### Refractive index, birefringence, maximum zone-centre phonon frequency without LO shift and effective electron mass of crystals that contain oxygen

The refractive index, birefringence, maximum zone-centre phonon frequency without LO shift and effective electron mass in this table come from PBEsol calculations in VASP 6.6.1 and cover 11 crystals that contain oxygen.

| crystal | structure | long-wavelength refractive index | birefringence, extraordinary less ordinary index | max. phonon at Γ, no LO shift (cm⁻¹) | electron mass (mₑ) |
|---|---|---|---|---|---|
| CaZrMoO6 | P312 | 2.2 | -0.4160 | 742.4 | 2.0 |
| ZnTeO4 | F-43m | 1.7 | 0.0000 | 884.3 | 0.3 |
| CaTiO3 | P4mm | 2.4 | -0.1287 | 651.7 | 0.6 |
| K2CaC2O6 | R-3m | 1.6 | -0.1783 | 1419.3 | 0.9 |
| Sr2TaAlO6 | Fm-3m | 2.1 | 0.0000 | 858.6 | 0.8 |
| SrHf2SnO6 | P4/mmm | 2.4 | -0.0715 | 792.8 | 0.6 |
| Mg6TeSO12 | R-3 | 1.8 | 0.0055 | 799.0 | 0.5 |
| Sc2SO2 | P6_3/mmc | 2.5 | -0.0203 | 605.2 | 0.8 |
| SrCaZr2O6 | P4/mmm | 2.2 | 0.0000 | 803.3 | 0.5 |
| BaSrScNbO6 | R3 | 2.3 | -0.0095 | 801.2 | 0.7 |
| BaCdC2O6 | R-3m | 1.8 | -0.2201 | 1414.4 | 0.6 |

I see a general tendency for a higher refractive index to go with a lower maximum zone-centre phonon frequency without LO shift. SrCaZr2O6 does not fit the trend. Compared with Mg6TeSO12, its refractive index is higher (2.2 against 1.8), while its maximum zone-centre phonon frequency without LO shift is higher (803.3 cm⁻¹ against 799.0 cm⁻¹). The highest maximum zone-centre phonon frequency without LO shift in the table belongs to K2CaC2O6 (1419.3 cm⁻¹), the lowest to Sc2SO2 (605.2 cm⁻¹).